We consider 6 crystals that contain indium. Their elastic constant C13, estimated Vickers hardness, elastic constant C11 and density, given in the table, are results of PET-MAD-S 1.6+D3(BJ) calculations carried out in UPET.

```
crystal     structure  C13 (GPa)  estimated Vickers hardness (GPa)  C11 (GPa)  density (g/cm³)
AlGaInN3         P3m1      92.63                             13.20     319.04             5.72
GaIn2As2N       I-4m2      62.91                              5.64     143.41             5.97
GaIn5Sb6        P-4m2      35.95                              3.43      80.02             5.70
In3As2P          P3m1      37.06                              3.84     100.68             5.37
InAs         wurtzite      32.62                              3.96      95.28             5.63
Ga3In2As4P        R3m      33.03                              5.21     113.74             5.29
```

In most cases, the crystals whose density is higher are also those whose elastic constant C13 is higher. The tendency does not hold in every case. Compare GaIn2As2N and AlGaInN3: the former has the higher density (5.97 g/cm³ against 5.72 g/cm³), but its elastic constant C13 is lower (62.91 GPa against 92.63 GPa). The crystals AlGaInN3 and GaIn5Sb6 have nearly the same density (5.72 g/cm³ and 5.70 g/cm³) but clearly different elastic constants C13 (92.63 GPa and 35.95 GPa).